Effective electron mass and band gap across a set of crystals that contain lutetium

Here we collect 9 crystals that contain lutetium and list their effective electron mass and band gap. All values were calculated with r2SCAN, using VASP.

```
crystal     structure  electron mass (mₑ)  band gap (eV)
LaLu2YO6           Pm               0.653           4.07
LuAlGa2S6          R3               0.255           1.58
LuScSiGeO7         P1               0.506           5.17
LuYSi2O7         C2/c               0.506           5.35
LuScO3            R3m               0.896           3.36
LuYO3        P6_3/mmc               0.406           3.57
LuCuSeS        I4_1md               0.922           1.27
LuTaO4           Immm               1.638           3.49
Lu2YAlN4          R3m               0.247           0.60
```

Sorting the table by effective electron mass does not put the band gap in any recognisable order. If we sort the table by effective electron mass, LuTaO4 comes out on top with 1.638 mₑ and Lu2YAlN4 at the bottom with 0.247 mₑ. Keep in mind that such calculations say nothing about whether every one of these crystals can actually be made, and some are known only on paper.